### Table of surface energy, work function and mean nearest-neighbour distance for films with (010) faces

The table lists the surface energy, work function and mean nearest-neighbour distance of 8 films with (010) faces, as calculated with PBEsol in Quantum ESPRESSO.

| crystal | crystal structure | film | surface energy (J/m²) | work function (eV) | mean nearest-neighbour distance (Å) |
|---|---|---|---|---|---|
| TaNb2N3(010) | Cm | 4.4 Å | 3.3 | 4.0 | 2.0923 |
| ZrTiSi2(010) | Pmn2_1 | 20.1 Å | 2.7 | 2.7 | 2.5089 |
| AlBN2(010) | Pmn2_1 | 5.0 Å | 5.6 | 4.6 | 1.6325 |
| La2HgSi2Pb(010) | Imm2 | 9.1 Å | 0.7 | 3.2 | 2.7454 |
| V2CoSe4(010) | C2/m | 6.7 Å | 0.8 | 4.9 | 2.3197 |
| TaNbB2(010) | Amm2 | 6.5 Å | 4.3 | 4.2 | 2.0629 |
| TaWMo(010) | Fmm2 | 9.1 Å | 3.1 | 4.8 | 2.7065 |
| Ti9Se2(010) | Pbam | 15.3 Å | 1.6 | 3.9 | 2.6277 |

The surface energy ranges from 0.7 J/m² for La2HgSi2Pb(010) to 5.6 J/m² for AlBN2(010). The mean nearest-neighbour distance mostly decreases as the surface energy increases. An exception is TaWMo(010): its surface energy is higher than that of V2CoSe4(010) (3.1 J/m² against 0.8 J/m²), yet its mean nearest-neighbour distance is larger (2.7065 Å against 2.3197 Å).